For 12 crystals that contain tungsten, the table gives the density and minimum direct gap. These are calculated values, obtained with vdW-DF-cx in SIESTA 5.4.2.

<table>
<tr><th>crystal</th><th>structure</th><th>density (g/cm³)</th><th>minimum direct gap (eV)</th></tr>
<tr><td>WMoS4</td><td>P-3m1</td><td>6.4</td><td>1.54</td></tr>
<tr><td>W2Se3S</td><td>P3m1</td><td>8.9</td><td>1.31</td></tr>
<tr><td>WS2</td><td>R3m</td><td>7.8</td><td>1.95</td></tr>
<tr><td>Sr2CaWO6</td><td>Fm-3m</td><td>5.9</td><td>2.80</td></tr>
<tr><td>CrWO6</td><td>Amm2</td><td>5.1</td><td>1.78</td></tr>
<tr><td>WMoS4</td><td>C2/m</td><td>6.4</td><td>1.56</td></tr>
<tr><td>WTe2</td><td>R3m</td><td>9.5</td><td>1.15</td></tr>
<tr><td>WSeS</td><td>P-6m2</td><td>8.6</td><td>1.05</td></tr>
<tr><td>WMo3S8</td><td>Cm</td><td>5.8</td><td>1.45</td></tr>
<tr><td>WS2</td><td>P6_3/mmc</td><td>7.8</td><td>1.86</td></tr>
<tr><td>W2SeS3</td><td>Cm</td><td>8.2</td><td>1.54</td></tr>
<tr><td>WSeS</td><td>Cm</td><td>8.5</td><td>1.39</td></tr>
</table>

Crystals with a higher density mostly have a smaller minimum direct gap. WS2 (R3m) and WMo3S8 go against this. Although WS2 (R3m) has the higher density of the two (7.8 g/cm³ and 5.8 g/cm³), its minimum direct gap of 1.95 eV is larger than the 1.45 eV of WMo3S8. The density ranges from 5.1 g/cm³ for CrWO6 up to 9.5 g/cm³ for WTe2. Averaged over the 4 crystals that contain selenium, the density is 8.6 g/cm³, compared with 6.8 g/cm³ for the remaining crystals.